Using GPAW 26.7.0 with PBE0@PBE, we calculated the minimum direct gap, electron affinity and ionisation energy of 8 films that contain potassium. The table summarises these values. Before these calculations, the structures were relaxed with a different method, r2SCAN.

| crystal | crystal structure | film | minimum direct gap (eV) | electron affinity (eV) | ionisation energy (eV) |
|---|---|---|---|---|---|
| KHgS(001) | C2/m | 14.2 Å | 2.587 | 1.469 | 3.9 |
| KBiS2(11-20) | R-3m | 8.2 Å | 3.452 | 1.815 | 5.2 |
| K2Zn6O7(100) | P4_2/mnm | 10.8 Å | 3.514 | 3.328 | 6.8 |
| K2HBrO(100) | P2_1/m | 19.0 Å | 5.705 | 0.528 | 6.2 |
| KCl(110) | CsCl type | 7.9 Å | 6.161 | 0.761 | 6.9 |
| KNO3(11-20) | R3m | 5.5 Å | 6.344 | 1.617 | 8.0 |
| KClO3(010) | P2_1/m | 5.6 Å | 7.756 | 0.690 | 8.4 |
| KHF2(100) | I4/mcm | 11.2 Å | 9.761 | 0.700 | 10.5 |

Among these crystals, KHF2(100) has the highest ionisation energy, at 10.5 eV, and KHgS(001) the lowest ionisation energy, at 3.9 eV. Crystals with a larger minimum direct gap mostly have a higher ionisation energy as well, although this is a tendency rather than a strict rule. An exception appears with K2HBrO(100) and K2Zn6O7(100). The ionisation energy of K2HBrO(100) is lower (6.2 eV, against 6.8 eV for K2Zn6O7(100)), even though K2HBrO(100) has the larger minimum direct gap (5.705 eV, against 3.514 eV).